## Computed formation energy and Poisson's ratio across crystals of space group R3m

Calculations with PET-OMat-S+D3(BJ), carried out in UPET, give the formation energy and Poisson's ratio of the 11 crystals of space group R3m listed below.

```
crystal     formation energy (eV/atom)  Poisson's ratio
Hf2AgIrSn2                     −0.4645           0.3188
Y2Ni2SiTe                      −0.8319           0.2687
Al2PN                          −0.7231           0.2771
Bi7SbTe12                      −0.2116           0.3035
Al5BiSb4                       −0.0035           0.2761
Cd2AsBr                        −0.3316           0.3662
MoTeS                          −0.6029           0.2848
BiSb7Te12                      −0.1391           0.2645
GaInS2                         −0.6303           0.2508
Si3Ge6Sn5                       0.0847           0.2338
LiInTe2                        −0.5357           0.3347
```

Of all the entries, Cd2AsBr reaches the highest Poisson's ratio and Si3Ge6Sn5 the lowest Poisson's ratio, at 0.3662 and 0.2338 respectively. Judging from these values, Poisson's ratio and formation energy are not related in any evident manner.